## Mean nearest-neighbour distance, maximum zone-centre phonon frequency without LO shift and bulk modulus of crystals that contain gallium

The mean nearest-neighbour distance, maximum zone-centre phonon frequency without LO shift and bulk modulus given below for 7 crystals that contain gallium were obtained from PET-OMAD-S calculations performed with UPET. Unlike the other columns, the mean atomic mass is obtained from the formula alone and not from the calculations.

| crystal | mean nearest-neighbour distance (Å) | max. phonon at Γ, no LO shift (cm⁻¹) | bulk modulus (GPa) | mean atomic mass (u) |
|---|---|---|---|---|
| Ga4SbPN2 (I-42m) | 2.1498 | 477.31 | 98.26 | 57.5 |
| RbGaSbH (P3m1) | 2.1673 | 1548.50 | 26.65 | 69.5 |
| AlGa2As2P (I-4m2) | 2.4116 | 376.81 | 69.23 | 57.9 |
| Ga2In2SbP3 (Cmm2) | 2.4635 | 317.18 | 62.36 | 73.0 |
| YAl6GaN8 (Pm) | 1.9107 | 809.83 | 174.03 | 27.0 |
| Ga2AsP (I-42d) | 2.3812 | 358.84 | 70.99 | 61.3 |
| Sr6GaAs5 (P6_3/mcm) | 2.8283 | 275.91 | 30.08 | 80.8 |

The bulk modulus and the mean atomic mass are inversely correlated in this set: a higher bulk modulus is mostly accompanied by a lower mean atomic mass. A comparison of Ga2In2SbP3 and RbGaSbH runs against this tendency. Ga2In2SbP3 has the higher bulk modulus of the two (62.36 GPa against 26.65 GPa), while its mean atomic mass (73.0 u) is higher than that of RbGaSbH (69.5 u). YAl6GaN8 shows the highest bulk modulus of all entries, 174.03 GPa. At the other end of the range lies RbGaSbH, with 26.65 GPa.